Change in volume per atom and distance to the site's neighbours of tin-doped crystals

The table lists the change in volume per atom and distance to the site's neighbours of 10 tin-doped crystals, calculated with SevenNet-0 in SevenNet 0.13.0.

| crystal | crystal structure | defect | change in volume (%) | mean distance to neighbours (Å) |
|---|---|---|---|---|
| ZrTi2Cr2N5 | R3m | Sn-doped, cell of 40 atoms | 2.118 | 2.178 |
| HfTi2CN2 | Imm2 | Sn-doped, cell of 30 atoms | 2.006 | 2.303 |
| Al2Ga2InAs5 | R3m | Sn-doped, cell of 30 atoms | 1.831 | 2.689 |
| ScGaN2 | P3m1 | Sn-doped, cell of 36 atoms | 1.243 | 2.114 |
| AlGaIn2S6 | R3 | Sn-doped, cell of 30 atoms | 0.475 | 2.714 |
| Li2TaNbO6 | R3 | Sn-doped, cell of 40 atoms | 0.363 | 2.080 |
| InSb | wurtzite | Sn-doped, cell of 36 atoms | -0.022 | 2.829 |
| CrSb2 | I4/mcm | Sn-doped, cell of 24 atoms | -0.174 | 2.909 |
| Zr2InC | P6_3/mmc | Sn-doped, cell of 32 atoms | -0.178 | 3.271 |
| Li4GaAu2Pb | R3m | Sn-doped, cell of 32 atoms | -1.308 | 3.017 |

Sn-doped ZrTi2Cr2N5 has the largest change in volume per atom in the table (2.118 %). The smallest belongs to Sn-doped Li4GaAu2Pb (-1.308 %). The change in volume per atom mostly falls as the distance to the site's neighbours rises across the table. Sn-doped HfTi2CN2 runs against this: its distance to the site's neighbours is larger than that of Sn-doped Li2TaNbO6 (2.303 Å against 2.080 Å), yet its change in volume per atom is larger (2.006 % against 0.363 %).